The table below lists change in volume per atom and substitution energy for 8 gallium-doped crystals. All values were calculated with PET-OMat-S in UPET 0.3.1.

```
crystal        crystal structure                                                                defect  change in volume (%)  substitution energy (eV)
TiNbAl2Ru4                P4/mmm                                            Ga-doped, cell of 32 atoms                  0.10                      0.59
ThNi2Ge2                  I4/mmm  Ga-doped, +0.75% biaxial strain in the (001) plane, cell of 25 atoms                 -0.02                      0.37
Sr2TaAlO6                  Fm-3m                                            Ga-doped, cell of 40 atoms                  1.21                      3.27
Zn3Al5                      P2/m                                            Ga-doped, cell of 32 atoms                  0.50                      0.05
AlPt                       P2_13                                            Ga-doped, cell of 32 atoms                  0.22                      0.86
ZnCd3Se2S2                  P3m1                                            Ga-doped, cell of 32 atoms                  0.90                      0.74
Zr2Hf2Si4Se3S               I4mm                                            Ga-doped, cell of 48 atoms                  0.19                      0.49
CrCuSnS4                    Imma                                            Ga-doped, cell of 28 atoms                 -1.95                     -0.13
```

The change in volume per atom and the substitution energy broadly rise together: where the change in volume per atom is larger, the substitution energy is mostly higher. An exception appears for Ga-doped Zn3Al5 and Ga-doped TiNbAl2Ru4, where Ga-doped Zn3Al5 has the larger change in volume per atom (0.50 % against 0.10 %) but a lower substitution energy (0.05 eV against 0.59 eV). The substitution energy is highest for Ga-doped Sr2TaAlO6 (3.27 eV) and lowest for Ga-doped CrCuSnS4 (-0.13 eV).